Calculated values of change in volume per atom, maximum gap near the Fermi level and distance to the site's neighbours are given for 15 point defects in crystals that contain oxygen. All calculations were carried out in the unnamed code at the HSE06 level.

| crystal | crystal structure | defect | change in volume (%) | max. gap near the Fermi level (eV) | mean distance to neighbours (Å) |
|---|---|---|---|---|---|
| Y2O3 | P-3m1 | Se-doped, cell of 45 atoms | 3.7 | 4.9 | 2.75 |
| Sc2O3 | C2/m | La-doped, cell of 30 atoms | 4.4 | 5.3 | 2.38 |
| LiNbO3 | R-3 | Ta-doped, cell of 40 atoms | 0.1 | 5.6 | 2.00 |
| Ca3SnO | Pm-3m | Ge-doped, cell of 40 atoms | -0.8 | 0.4 | 3.37 |
| SiO2 | C2/c | Br-doped, cell of 36 atoms | 7.8 | 3.2 | 2.57 |
| Ge2N2O | Cmc2_1 | 12.5% P | 3.5 | 3.8 | 2.24 |
| LiLa2FeO6 | R-3 | 8.33% S | 8.5 | 1.5 | 2.28 |
| KNbO3 | Amm2 | Sr-doped, cell of 30 atoms | -2.3 | 3.0 | 2.77 |
| HfO2 | Pca2_1 | 12.5% Y | 2.8 | 4.2 | 2.30 |
| ScVO4 | I4_1/a | Bi-doped, cell of 24 atoms | 4.0 | 3.6 | 1.98 |
| GeO2 | rutile | 12.5% Se | 3.1 | 2.9 | 1.99 |
| CaSnO3 | R-3 | Se-doped, cell of 40 atoms | 3.6 | 3.7 | 2.59 |
| Ca2VO3 | C2/m | Cr-doped, cell of 48 atoms | 0.3 | 2.9 | 2.23 |
| BaWO4 | I4_1/a | 6.25% Se | 6.7 | 4.3 | 2.31 |
| Nb2O5 | C2/c | 5% V | -0.6 | 3.8 | 1.93 |

Of the crystals listed, LiLa2FeO6 with 8.33% S has the largest change in volume per atom, 8.5 %, and Sr-doped KNbO3 has the smallest change in volume per atom, -2.3 %. No tendency linking the change in volume per atom to the maximum gap near the Fermi level could be identified from these data.